### Calculated maximum zone-centre phonon frequency without LO shift, density and minimum optical phonon frequency of crystals that contain aluminium

For this exercise I calculated the maximum zone-centre phonon frequency without LO shift, density and minimum optical phonon frequency of 13 crystals that contain aluminium with PET-OMAD-S, running UPET, and collected the results in the table below. The formula alone fixes the mean atomic mass, so this column does not depend on the calculations.

| crystal | max. phonon at Γ, no LO shift (cm⁻¹) | mean atomic mass (u) | density (g/cm³) | min. optical phonon at Γ (cm⁻¹) |
|---|---|---|---|---|
| Al2BAsN2 (I-4m2) | 886 | 27.95 | 3.95 | −106 |
| Y2Sc2AlN5 (C2/m) | 666 | 36.47 | 5.07 | −54 |
| AlSbPN (P3m1) | 583 | 48.43 | 4.24 | −26 |
| Al2In4Sb2AsP3 (Cm) | 408 | 77.05 | 4.80 | 33 |
| Al5Ag3 (P4/mmm) | 275 | 57.31 | 5.86 | 42 |
| AlIn3As3P (Pm) | 394 | 78.40 | 5.00 | 48 |
| AlIn4P5 (I-4m2) | 407 | 64.11 | 4.38 | 54 |
| BaSrAlGa3 (P3m1) | 286 | 76.85 | 4.74 | 61 |
| KLaAl2As2 (Pm) | 330 | 63.64 | 3.47 | 68 |
| TiTa2Al8Mo (Imm2) | 366 | 60.13 | 6.45 | 86 |
| Sc3AlN4 (Cmmm) | 705 | 27.23 | 4.31 | 180 |
| ScAlN2 (P4/mmm) | 624 | 24.99 | 4.19 | 191 |
| Al2O3 (R3m) | 861 | 20.39 | 3.71 | 223 |

As a rule, where the maximum zone-centre phonon frequency without LO shift is higher, the mean atomic mass is lower. Compare Al2In4Sb2AsP3 with Al5Ag3: with maximum zone-centre phonon frequency without LO shift values of 408 cm⁻¹ and 275 cm⁻¹, the maximum zone-centre phonon frequency without LO shift of Al2In4Sb2AsP3 is higher. Its mean atomic mass, however, is higher, at 77.05 u against 57.31 u. The 5 crystals that contain nitrogen have a mean maximum zone-centre phonon frequency without LO shift of 693 cm⁻¹. For the others the mean is 416 cm⁻¹. The table lists the phonon frequencies. Where one of them is negative, the frequency is in fact imaginary, which shows that this form of the structure is not stable. Whether all of these crystals can be made is not something these calculations show. Some of them exist only on paper.